### Crystals with the wurtzite structure: bulk modulus and lattice parameter a

CP2K was used with PBE+D3(BJ) for all entries. The table holds bulk modulus and lattice parameter a. It covers 9 crystals with the wurtzite structure.

| crystal | bulk modulus (GPa) | a (Å) |
|---|---|---|
| ZnO | 133.80 | 3.26 |
| ZnS | 76.08 | 3.80 |
| InSb | 41.13 | 4.63 |
| SnC | 121.70 | 3.58 |
| InP | 64.69 | 4.17 |
| HgSe | 47.90 | 4.38 |
| InAs | 53.74 | 4.32 |
| CdS | 57.54 | 4.17 |
| AlP | 87.13 | 3.84 |

There is an inverse trend here. Where the lattice parameter a is larger, the bulk modulus is mostly lower. AlP and ZnS break this trend. AlP has the larger lattice parameter a of the two, 3.84 Å against 3.80 Å. Yet its bulk modulus is higher: 87.13 GPa against 76.08 GPa.